## Table of mean nearest-neighbour distance and lattice parameter c for crystals of space group I-4 that contain selenium

This page collects calculated mean nearest-neighbour distance and lattice parameter c for 8 crystals of space group I-4 that contain selenium. The calculations used vdW-DF3-opt1 in Quantum ESPRESSO.

```json
[
  {"crystal": "LiAgB2Se4", "mean nearest-neighbour distance (Å)": 2.1966, "c (Å)": 9.0080},
  {"crystal": "CdCuAgSiSe4", "mean nearest-neighbour distance (Å)": 2.4054, "c (Å)": 11.1837},
  {"crystal": "LiCdAgSiSe4", "mean nearest-neighbour distance (Å)": 2.4084, "c (Å)": 11.7171},
  {"crystal": "InCdAgSiSe4", "mean nearest-neighbour distance (Å)": 2.6313, "c (Å)": 12.1638},
  {"crystal": "CdAgAuSiSe4", "mean nearest-neighbour distance (Å)": 2.4321, "c (Å)": 11.8089},
  {"crystal": "Cu2ZnSnSe4", "mean nearest-neighbour distance (Å)": 2.4292, "c (Å)": 11.3652},
  {"crystal": "Ga4SiGeSe2", "mean nearest-neighbour distance (Å)": 2.4328, "c (Å)": 11.5143},
  {"crystal": "MgAg2GeSe4", "mean nearest-neighbour distance (Å)": 2.4641, "c (Å)": 11.4002}
]
```

Of all entries, InCdAgSiSe4 has the largest lattice parameter c, 12.1638 Å. LiAgB2Se4 has the smallest one, 9.0080 Å. On the whole, the lattice parameter c is larger in crystals whose mean nearest-neighbour distance is larger. Compare MgAg2GeSe4 (mean nearest-neighbour distance 2.4641 Å, lattice parameter c 11.4002 Å) with LiCdAgSiSe4 (mean nearest-neighbour distance 2.4084 Å, lattice parameter c 11.7171 Å). Here the crystal with the larger mean nearest-neighbour distance has the smaller lattice parameter c.